Computed minimum direct gaps for crystals of space group R32

We calculated the minimum direct gaps of 9 crystals of space group R32 with HSEsol, using VASP 6.6.1, and list them in the following table. All calculations used structures relaxed beforehand with PBE. The listed mean atomic mass derives from composition alone, not from the calculations.

```
crystal    minimum direct gap (eV)  mean atomic mass (u)
ScInO3                       4.441                  41.6
GeO2                         4.989                  34.9
BaZrAl2O6                    4.505                  37.9
SnO2                         3.667                  50.2
SrAl2SnO6                    1.932                  35.6
SrZrFe2O6                    3.647                  38.7
AlInO3                       4.165                  38.0
GaInO3                       3.066                  46.5
SrTiAl2O6                    3.186                  28.5
```

SrAl2SnO6 sits at the bottom of the minimum direct gap range with 1.932 eV, and GeO2 at the top with 4.989 eV. Knowing the minimum direct gap of a crystal here says little about its mean atomic mass. The minimum direct gap of SnO2 (3.667 eV) is close to that of SrZrFe2O6 (3.647 eV), yet their mean atomic mass values differ clearly (50.2 u and 38.7 u).